**The volume per atom and density of crystals of space group P6/mmm**

Calculations with PBE in the unnamed plane-wave code gave the volume per atom and density of 7 crystals of space group P6/mmm. The table below shows the results. The mean atomic mass is not a calculated result. It follows from the chemical formula.

| crystal | volume per atom (Å³) | density (g/cm³) | mean atomic mass (u) |
|---|---|---|---|
| AlO5 | 8.25 | 3.59 | 18 |
| ScH2 | 12.08 | 2.15 | 16 |
| Be2Ga2C3 | 12.20 | 3.76 | 28 |
| Si2F3 | 12.29 | 3.06 | 23 |
| Ta2Si | 17.03 | 12.68 | 130 |
| GaS3 | 31.92 | 2.16 | 41 |
| CrCuTe3 | 32.30 | 5.12 | 100 |

- Most crystals with a higher mean atomic mass also show a higher density.
- Compare GaS3 and AlO5. The mean atomic mass is 41 u for GaS3 and 18 u for AlO5. The density is 2.16 g/cm³ for GaS3 and 3.59 g/cm³ for AlO5. So GaS3 has the higher mean atomic mass but the lower density.
- The density of GaS3 is below that of AlO5, even though GaS3 has the heavier atoms. This follows from the volume per atom. For GaS3 it is 31.92 Å³, and for AlO5 it is 8.25 Å³. The larger volume more than makes up for the higher mass.
- The lowest density is found for ScH2, with 2.15 g/cm³. The highest is found for Ta2Si, with 12.68 g/cm³.